This table holds calculated values of the lattice parameter a, density of states near the Fermi level and Fermi velocity for 9 crystals with the Heusler structure, obtained with r2SCAN in VASP 6.6.1.

| crystal | a (Å) | DOS within 0.2 eV of the Fermi level (states/eV per atom) | mean Fermi velocity (×10⁵ m/s) |
|---|---|---|---|
| AlCu2Au | 6.032 | 0.2 | 13.0 |
| TiZn2Ni | 5.949 | 0.5 | 3.0 |
| FeCoPt2 | 6.070 | 0.7 | 4.2 |
| TiCo2Ge | 5.806 | 0.2 | 4.3 |
| LiAlAg2 | 6.277 | 0.3 | 12.7 |
| MnNi2Sb | 6.031 | 0.5 | 4.8 |
| Ni2WSn | 6.068 | 1.0 | 2.9 |
| HfAlPd2 | 6.378 | 0.5 | 5.0 |
| Ni2OsSi | 5.728 | 0.9 | 2.3 |

Crystals with a higher Fermi velocity tend to have a lower density of states near the Fermi level, though the relation is not strict. An exception is HfAlPd2: its Fermi velocity of 5.0 ×10⁵ m/s is higher than that of TiCo2Ge (4.3 ×10⁵ m/s), while its density of states near the Fermi level of 0.5 states/eV per atom is higher than that of TiCo2Ge (0.2 states/eV per atom). The 4 crystals that contain nickel have a mean density of states near the Fermi level of 0.7 states/eV per atom, the others a mean of 0.4 states/eV per atom.